Results for point defects in crystals that contain germanium: change in volume per atom and distance to the site's neighbours

We calculated change in volume per atom and distance to the site's neighbours for 9 point defects in crystals that contain germanium. All values come from r2SCAN calculations carried out in the unnamed plane-wave code.

```
crystal	crystal structure	defect	change in volume (%)	mean distance to neighbours (Å)
GeSn2C	Cm	Ga-doped, cell of 36 atoms	-1.56	2.037
SiGe	wurtzite	P-doped, cell of 36 atoms	-0.79	2.351
HfGe2Sn	R3m	25% As	-0.42	2.663
CuGe2As3	Cc	Al-doped, cell of 36 atoms	-0.36	2.455
Ge	diamond	1.85% P	0.26	2.438
Si3Ge5	P3m1	20% Ga	0.31	2.460
In2GeTe	I-42d	As-doped, cell of 32 atoms	0.82	2.678
Ge3Sn	P-3m1	In-doped, cell of 32 atoms	1.25	2.700
Si4GeSn3	P2	25% Bi	10.54	2.798
```

In distance to the site's neighbours, the table spans from Ga-doped GeSn2C, at 2.037 Å, up to Si4GeSn3 with 25% Bi, at 2.798 Å. Crystals with a larger change in volume per atom tend to have a larger distance to the site's neighbours as well, though not in every case. A departure from this pattern is seen for Ge with 1.85% P and HfGe2Sn with 25% As. Their changes in volume per atom are 0.26 % and −0.42 %, so Ge with 1.85% P has the larger change in volume per atom, but the distances to the site's neighbours are 2.438 Å and 2.663 Å, so the distance to the site's neighbours of Ge with 1.85% P is smaller.